**Table of crystals of three elements with mean nearest-neighbour distance and density**

We calculate mean nearest-neighbour distance and density for 8 crystals of three elements with PBE, running the unnamed code, and list the results below. The column of mean atomic mass comes from the chemical formula alone.

| crystal | mean nearest-neighbour distance (Å) | density (g/cm³) | mean atomic mass (u) |
|---|---|---|---|
| ZrWN2 (P-3m1) | 2.23 | 11.3 | 75.8 |
| HfMoC2 (P-3m1) | 2.27 | 10.4 | 74.6 |
| Ga3As2P (Cm) | 2.43 | 4.8 | 65.0 |
| HfSn3S8 (P-4m2) | 2.50 | 4.7 | 65.9 |
| Zn5Se2S3 (Cm) | 2.38 | 4.5 | 58.1 |
| Si4GeSn3 (Fmm2) | 2.51 | 4.3 | 67.6 |
| HfTi3S8 (P-4m2) | 2.45 | 4.2 | 48.2 |
| Cs2BrF (R-3m) | 3.27 | 4.0 | 91.2 |

Among these crystals, Cs2BrF shows the largest mean nearest-neighbour distance (3.27 Å), while ZrWN2 shows the smallest (2.23 Å). The table shows the density mostly running against the mean nearest-neighbour distance: larger mean nearest-neighbour distance, lower density. Ga3As2P and Zn5Se2S3 do not fit the tendency. With the larger mean nearest-neighbour distance (2.43 Å against 2.38 Å), Ga3As2P still has the higher density (4.8 g/cm³ against 4.5 g/cm³).